Listed in the table are the minimum direct gap, surface energy and mean nearest-neighbour distance of 10 films with (001) faces, computed with PBE using the VASP code.

```
crystal       crystal structure    film  minimum direct gap (eV)  surface energy (J/m²)  mean nearest-neighbour distance (Å)
LaNbO4(001)              I4_1/a  11.7 Å                     4.00                   0.62                               1.9641
HfO2(001)              I4_1/amd   5.3 Å                     3.94                   1.23                               2.0597
CaO(001)              rock salt   4.8 Å                     2.57                   0.62                               2.3189
AgCl(001)             rock salt  11.2 Å                     2.22                   0.12                               2.7712
KNaTe(001)                 Pnma   4.7 Å                     1.85                   0.21                               3.1411
AlGaO3(001)                C2/m  22.4 Å                     1.66                   1.94                               1.8512
Mg4ZnO5(001)               Immm   7.5 Å                     1.45                   2.17                               2.0462
Sc2AlN3(001)               Immm  13.9 Å                     0.68                   2.57                               2.1081
Ag2Te(001)               P2_1/c   7.7 Å                     0.63                   0.06                               2.7547
LuN(001)              rock salt   7.1 Å                     0.41                   1.17                               2.3054
```

LaNbO4(001) stands out with the largest minimum direct gap in the table (4.00 eV), while the smallest minimum direct gap belongs to LuN(001) (0.41 eV). The minimum direct gap and the mean nearest-neighbour distance seem to vary independently in this set of crystals, with no clear pattern linking them. The mean minimum direct gap is 2.72 eV for the 5 crystals that contain oxygen and 1.16 eV for all other crystals in the table.